**Calculated distance to the site's neighbours and change in volume per atom of point defects in crystals that contain molybdenum**

The distance to the site's neighbours and change in volume per atom in this table belong to 11 point defects in crystals that contain molybdenum and result from calculations with EAM in LAMMPS.

```
crystal,crystal structure,defect,mean distance to neighbours (Å),change in volume (%)
Ta3WMo3,R3m,"Ti-doped, −2.25% biaxial strain in the (0001) plane, cell of 28 atoms",2.9435,-0.1
TiMo3,Pm-3n,"W-doped, cell of 32 atoms",2.9504,0.1
PtMo3,Pm-3n,"Pd-doped, cell of 32 atoms",2.8251,0.1
WMo3,Immm,3.7% Ta,2.7403,0.3
Ta2W2Mo,R3m,"Ag-doped, cell of 35 atoms",2.8099,0.6
WMo,Pmm2,"Zr-doped, cell of 32 atoms",2.7774,0.7
W3Mo,Cmmm,4.17% Zr,2.7658,0.8
WMo2,CdI2 type,11.1% Zr,2.7745,0.9
ZrMo2,cubic Laves,25% W,2.6904,0.9
W7Mo,P-4m2,14.3% Zr,3.0069,3.0
Mo,bcc,6.25% Pb,2.8553,5.0
```

The change in volume per atom ranges from -0.1 % for Ti-doped Ta3WMo3 up to 5.0 % for Mo with 6.25% Pb. In this table the change in volume per atom does not follow the distance to the site's neighbours in any clear way.